Computed values of minimum optical phonon frequency, elastic constant C13 and elastic constant C12 for crystals that contain selenium

For 15 crystals that contain selenium, the minimum optical phonon frequency, elastic constant C13 and elastic constant C12 were calculated with SevenNet-0, using SevenNet. The results are given in the table below.

```
crystal,structure,min. optical phonon at Γ (cm⁻¹),C13 (GPa),C12 (GPa)
Mg2SnSe3,P-3m1,37,40.03,36.84
In2TeSe,P4/mmm,-39,27.91,42.06
Zn3Te2Se,I-4m2,50,39.40,26.47
Ni3SeO6,R3,148,92.02,131.82
Cd6TeSeS4,P3m1,20,33.86,37.96
Al2GeSe,I-42d,77,38.57,45.97
CuSbSe2,R-3m,-74,54.77,86.45
Ag2HgGeSe4,I-42m,17,40.80,40.97
AlGaCu2Se4,P-3m1,20,46.39,37.05
YAgSeO,R3m,86,53.34,64.62
ZrZnCu2Se4,I-42m,29,48.42,58.79
Bi2SeO2,I4/mmm,22,43.12,71.67
Hg6Te3SeS2,P31m,11,29.65,33.89
Zn2InAgSe4,I-42m,41,41.93,42.09
Ta2SeC,P-6m2,75,159.06,201.37
```

Of all crystals listed, Ta2SeC has the highest elastic constant C12 (201.37 GPa), while Zn3Te2Se has the lowest (26.47 GPa). Crystals with a higher elastic constant C12 tend to have a higher elastic constant C13 as well. An exception is found in Al2GeSe and AlGaCu2Se4: although the elastic constant C12 of Al2GeSe is higher (45.97 GPa against 37.05 GPa), its elastic constant C13 is lower than that of AlGaCu2Se4 (38.57 GPa against 46.39 GPa). In the table of phonon frequencies, a negative entry denotes an imaginary frequency. Such a frequency indicates that the structure is not stable in the form considered.